Computed density of states near the Fermi level, density and volume per atom for crystals of three elements

For 7 crystals of three elements, the density of states near the Fermi level, density and volume per atom were calculated with PBEsol, using GPAW, and are collected in the table. Unlike the other columns, the mean atomic mass follows from the formula alone.

\begin{tabular}{lrrrr}
\hline
crystal & DOS within 0.2 eV of the Fermi level (states/eV per atom) & mean atomic mass (u) & density (g/cm³) & volume per atom (Å³) \\
\hline
KCdI3 (cubic perovskite) & 0.4 & 106 & 4.39 & 40.230 \\
YAlPb (Cmcm) & 0.4 & 108 & 7.43 & 24.061 \\
ScHfIr4 (F-43m) & 0.7 & 165 & 16.81 & 16.338 \\
TiNbSi2 (R-3m) & 0.6 & 49 & 5.03 & 16.264 \\
Zn3In2Pt3 (Pmm2) & 0.3 & 126 & 13.07 & 16.061 \\
Si5Ge2C3 (Imm2) & 0.2 & 32 & 3.87 & 13.819 \\
ZrMoN2 (P4/mmm) & 0.6 & 54 & 8.30 & 10.766 \\
\hline
\end{tabular}

Where the density is higher, the mean atomic mass is usually higher too. One exception is given by TiNbSi2 and KCdI3, with values of density of 5.03 g/cm³ and 4.39 g/cm³ and values of mean atomic mass of 49 u and 106 u. Here the crystal with the higher density, TiNbSi2, has the lower mean atomic mass.

KCdI3 is less dense than TiNbSi2 although its atoms are heavier. This is explained by the room they take up: the volume per atom is 40.230 Å³ for KCdI3 against 16.264 Å³ for TiNbSi2. Since density is mean atomic mass divided by volume per atom, the larger volume outweighs the heavier atoms. Of the listed crystals, ScHfIr4 has the highest density, at 16.81 g/cm³, and Si5Ge2C3 the lowest, at 3.87 g/cm³.